## The band gap and electron affinity of films with (100) faces

Calculated band gap and electron affinity are given for 17 films with (100) faces. The calculations were done with LDA in CP2K 2026.2. A separate method, PBE, was used earlier to relax the structures.

```
crystal            crystal structure    film  band gap (eV)  electron affinity (eV)
LaAl2BiO6(100)                 I-42m   5.4 Å          3.133                     2.2
Mg5ZnO6(100)                    C2/m  19.2 Å          2.996                     2.3
Al2O3(100)                      Pbcn   3.5 Å          2.913                     3.5
Sn4PbSe5(100)                 I4/mmm   4.3 Å          1.129                     3.9
Al2GaIn2Sb5(100)                Imm2   4.5 Å          1.172                     4.0
Al2In3Sb3As2(100)               Imm2   8.9 Å          0.640                     4.2
In5Sb3As2(100)                 I-4m2   9.2 Å          0.516                     4.2
Cd2SnTe3(100)                 I4/mmm   4.4 Å          0.963                     4.3
GaInSbAs(100)                   Pmm2  10.9 Å          0.336                     4.3
Ga2SeS2(100)                    Imm2   5.6 Å          1.537                     4.4
Al2AsP(100)                    P-4m2  17.9 Å          0.968                     4.6
Ga2In3As5(100)                 I-4m2   6.4 Å          0.320                     4.6
CO2(100)                    P4_12_12   8.2 Å          4.976                     4.7
Si3GeC2(100)                    Imm2   6.5 Å          0.329                     4.9
TiO2(100)                   P4_2/mnm   4.6 Å          3.073                     5.2
Ga2O3(100)                      C2/m  12.1 Å          1.806                     5.7
TiGeO4(100)                     Cmmm  13.0 Å          1.435                     6.5
```

The electron affinity ranges from 2.2 eV for LaAl2BiO6(100) to 6.5 eV for TiGeO4(100). In this table, no clear relation is seen between band gap and electron affinity. Nearly equal band gap does not mean equal electron affinity here. LaAl2BiO6(100) has 3.133 eV and 2.2 eV. TiO2(100) has 3.073 eV and 5.2 eV.